## Volumes per atom computed for crystals of space group Pm-3m that contain tellurium

Calculated values of volumes per atom for 9 crystals of space group Pm-3m that contain tellurium follow. Method: PBE, program: VASP. Mean atomic mass comes from the formula, not from the calculations.

| crystal | volume per atom (Å³) | mean atomic mass (u) |
|---|---|---|
| Pd3B4Te | 12.5 | 61.26 |
| Na3TeH | 21.6 | 39.52 |
| Be7Te | 23.5 | 23.84 |
| Al3Te3H2 | 21.6 | 58.22 |
| In3WTe | 31.4 | 131.18 |
| K3TeH | 31.4 | 49.18 |
| Os3ReTe | 21.2 | 176.90 |
| Li3TeH | 14.7 | 29.89 |
| Be4TeSe3 | 16.6 | 50.07 |

In this set, mean atomic mass shows no clear dependence on volume per atom. Going down the group gives a volume per atom that grows at each step: Li3TeH 14.7 Å³, Na3TeH 21.6 Å³, K3TeH 31.4 Å³. With PBE, volumes are usually a little too large, so the densities here are likely slightly low.